Computed minimum direct gaps of crystals with the wurtzite structure

G0W0@LDA calculations in ABINIT supplied the minimum direct gaps of the 9 crystals with the wurtzite structure in the following table. Before these calculations, all structures were relaxed with r2SCAN. The mean atomic mass is fixed by the composition and is not an outcome of the calculations.

```
crystal  mean atomic mass (u)  minimum direct gap (eV)
AlP                        29                    3.225
AlAs                       51                    2.279
InP                        73                    1.197
SiC                        20                    5.019
MgO                        20                    6.121
GaAs                       72                    0.918
SiGe                       50                    0.853
ZnS                        49                    3.362
AlN                        20                    5.917
```

On the whole, the minimum direct gap is smaller where the mean atomic mass is higher. An exception is InP: its mean atomic mass is higher than that of SiGe (73 u against 50 u), yet its minimum direct gap is larger (1.197 eV against 0.853 eV). The minimum direct gap ranges from 0.853 eV for SiGe to 6.121 eV for MgO. Replacing one element by the next member down its group lowers the minimum direct gap each time (AlN 5.917 eV, AlP 3.225 eV, AlAs 2.279 eV).